I calculated the density and lattice parameter a for 8 crystals with the cubic Laves structure that contain arsenic with PBE, using VASP, and list the results below. The mean atomic mass column comes from the formula alone, not from the calculations.

```
crystal	mean atomic mass (u)	density (g/cm³)	a (Å)
AsP2	45.62	4.65	7.3129
BeAs2	52.95	4.67	7.6717
B2As	32.18	5.15	6.2908
AsSe2	77.62	6.05	7.9943
As2Se	76.27	6.21	7.8834
Sb2As	106.15	6.52	8.6566
SbAs2	90.53	6.75	8.1172
BiAs2	119.61	8.55	8.2311
```

At the top end of density is BiAs2 with 8.55 g/cm³. At the bottom end is AsP2 with 4.65 g/cm³. Where the mean atomic mass is higher, the density tends to be higher too.

AsP2 goes against this. Its mean atomic mass is higher than that of B2As (45.62 u against 32.18 u), yet its density is lower (4.65 g/cm³ against 5.15 g/cm³). Although AsP2 has heavier atoms than B2As, its density is lower. This follows from the volume per atom, which is 16.29 Å³ for AsP2 and 10.37 Å³ for B2As. The larger volume outweighs the larger mass.